**Crystals of space group P-3m1: minimum direct gap, lattice parameter a and density**

The table lists the minimum direct gap, lattice parameter a and density of 6 crystals of space group P-3m1. All values were calculated with MS2 in GPAW 26.7.0.

```json
[
  {"crystal": "Pb3Te2Se", "minimum direct gap (eV)": 0.55, "a (Å)": 4.48, "density (g/cm³)": 8.34},
  {"crystal": "BaCd2As2", "minimum direct gap (eV)": 0.47, "a (Å)": 4.52, "density (g/cm³)": 6.26},
  {"crystal": "CaCd2As2", "minimum direct gap (eV)": 0.53, "a (Å)": 4.38, "density (g/cm³)": 5.79},
  {"crystal": "CsCu3S2", "minimum direct gap (eV)": 1.64, "a (Å)": 5.24, "density (g/cm³)": 3.95},
  {"crystal": "SiGe", "minimum direct gap (eV)": 0.57, "a (Å)": 3.91, "density (g/cm³)": 3.92},
  {"crystal": "CsLi3S2", "minimum direct gap (eV)": 3.30, "a (Å)": 5.87, "density (g/cm³)": 1.85}
]
```

Crystals with a larger minimum direct gap tend to have a lower density. The trend is not strict. The trend does not hold for Pb3Te2Se and BaCd2As2. Pb3Te2Se has a larger minimum direct gap than BaCd2As2 (0.55 eV and 0.47 eV). Its density of 8.34 g/cm³ is still higher than the 6.26 g/cm³ of BaCd2As2.